# Point defects in crystals that contain oxygen: outward shift of the neighbours and maximum shift of a host atom

Each of the 9 point defects in crystals that contain oxygen below appears with its outward shift of the neighbours and maximum shift of a host atom, computed with CHGNet 0.3.0 in the chgnet package.

```
crystal	crystal structure	defect	mean outward shift of neighbours (Å)	max. shift of a host atom (Å)
NaAlSi2O6	C2/c	Na vacancy, cell of 39 atoms	0.045	0.114
SnO2	P4_2/mnm	O vacancy, cell of 23 atoms	0.088	0.115
Ca6PtO8	Fm-3m	O vacancy (6-fold site), cell of 29 atoms	0.105	0.126
Ba2ZnMoO6	Fm-3m	Zn-on-Mo antisite, cell of 40 atoms	0.133	0.133
IrWO6	P4/mmm	W vacancy, cell of 31 atoms	0.097	0.144
HfVO4	Cmmm	O vacancy (next to 2 Hf and 1 V), cell of 23 atoms	0.133	0.186
Zn2Co3O8	P6_3mc	Zn-on-Co antisite, cell of 26 atoms	0.128	0.188
Fe3PO7	R3m	Fe vacancy, cell of 32 atoms	0.209	0.327
YAl3O6	C2/m	Al vacancy (5-fold site), cell of 29 atoms	0.115	0.479
```

Where the outward shift of the neighbours is larger, the maximum shift of a host atom is in most cases larger too. This does not hold for the Zn-on-Mo antisite in Ba2ZnMoO6 and the Al vacancy in YAl3O6. The outward shift of the neighbours of the Zn-on-Mo antisite in Ba2ZnMoO6 is larger (0.133 Å against 0.115 Å), while its maximum shift of a host atom is smaller (0.133 Å against 0.479 Å). At 0.209 Å, the outward shift of the neighbours of the Fe vacancy in Fe3PO7 is the largest in the table, while the Na vacancy in NaAlSi2O6 has the smallest, 0.045 Å.